Here, 7 crystals that contain tin are listed with their longitudinal speed of sound, transverse speed of sound, elastic constant C11 and formation energy. Each value was computed with MACE-MPA-0 in MACE.

| crystal | structure | longitudinal speed of sound (km/s) | transverse speed of sound (km/s) | C11 (GPa) | formation energy (eV/atom) |
|---|---|---|---|---|---|
| Mg4SnO5 | R-3m | 6.84 | 3.51 | 249 | -2.39 |
| CsKSnCl6 | F-43m | 2.19 | 1.28 | 13 | -1.62 |
| SnPb3O6 | R-3 | 4.15 | 2.30 | 180 | -1.30 |
| SrAu2SnO4 | P-3m1 | 3.24 | 1.52 | 68 | -1.22 |
| La3Sn | Cu3Au type | 3.18 | 1.84 | 57 | -0.50 |
| CuAgSnBi | P3m1 | 2.85 | 1.33 | 72 | 0.05 |
| SiGe3Sn2 | P3m1 | 4.18 | 2.12 | 92 | 0.07 |

The table spans values of the formation energy from -2.39 eV/atom to 0.07 eV/atom. The top value is found for SiGe3Sn2. The bottom value is found for Mg4SnO5. There is no obvious pattern linking the transverse speed of sound to the formation energy in these data. The mean formation energy differs between two groups. It is -1.64 eV/atom for the 3 crystals that contain oxygen. It is -0.50 eV/atom for the others.